Crystals that contain nitrogen: volume per atom and electronic permittivity

The 17 crystals that contain nitrogen in the following table were each treated with PBEsol in the unnamed plane-wave code, and the table shows the calculated volume per atom and electronic permittivity.

```
crystal               volume per atom (Å³)  electronic relative permittivity
LiCSN (R3m)                          20.36                             2.583
Ca2VN3 (C2/c)                        13.69                             7.074
Y2ScGaN4 (R3m)                       12.26                            10.511
AlGaInN3 (Cc)                        12.23                             6.034
Sc3InN4 (C2/m)                       11.50                             9.693
Si5SnN8 (Pm)                         11.33                             4.672
Sc2Al3BN6 (Cm)                       11.24                             6.086
Mg2SiGeN4 (Pc)                       11.21                             4.718
Sc3GaInN5 (R3m)                      11.07                             9.405
Sc2AlInN4 (Cm)                       10.82                             8.700
Sc2GaN3 (P-3m1)                      10.55                             9.704
SiGe4SnN8 (C2/m)                     10.21                             6.923
ScAlBN3 (P3m1)                       10.11                             6.156
AlIn2B3N6 (P31m)                      9.61                             6.428
Sc3Al3GaB5N12 (P31m)                  9.38                             6.340
BeGeN2 (I-42d)                        9.19                             5.319
B3P2C6N (P1)                          7.41                             7.570
```

Y2ScGaN4 has the highest electronic permittivity in the table, at 10.511, whereas the lowest electronic permittivity belongs to LiCSN, at 2.583. Knowing the electronic permittivity of a crystal in this table tells us little about its volume per atom. For the 8 crystals that contain scandium, the mean electronic permittivity comes to 8.324. For all other crystals it is 5.702.